Each of the 8 point defects in crystals that contain fluorine in the table was calculated with PBEsol in VASP 6.6.1, and the rows give the resulting maximum gap near the Fermi level and outward shift of the neighbours.

```
crystal,crystal structure,defect,max. gap near the Fermi level (eV),mean outward shift of neighbours (Å)
CaF2,fluorite,"Ca vacancy, cell of 23 atoms",7.38,0.15
KMgF3,cubic perovskite,"Mg vacancy, cell of 39 atoms",7.19,0.08
CsCaF3,cubic perovskite,"Cs vacancy, cell of 34 atoms",7.09,0.13
Li2ZrF6,P-31m,"Li vacancy, cell of 26 atoms",6.76,0.12
MgF2,P4_2/mnm,"F vacancy, cell of 23 atoms",4.77,0.01
CaHfO2F2,R3m,"Ca vacancy, cell of 23 atoms",4.48,0.11
PbF2,Pnma,"F vacancy (4-fold site), cell of 23 atoms",2.75,-0.06
YTeF,R-3m,"Y vacancy (next to 6 Te), cell of 23 atoms",0.25,-0.13
```

The outward shift of the neighbours and the maximum gap near the Fermi level move mostly in the same direction: a larger outward shift of the neighbours usually goes with a larger maximum gap near the Fermi level. The Li vacancy in Li2ZrF6 and the Mg vacancy in KMgF3 go against this tendency: the Li vacancy in Li2ZrF6 has the larger outward shift of the neighbours (0.12 Å against 0.08 Å), yet its maximum gap near the Fermi level is smaller, 6.76 eV against 7.19 eV. A mean outward shift of the neighbours of 0.13 Å is found for the 3 crystals that contain calcium, compared with 0.00 Å for all others. No crystal here exceeds the Ca vacancy in CaF2 in outward shift of the neighbours, which reaches 0.15 Å, and none falls below the Y vacancy in YTeF, which comes to -0.13 Å.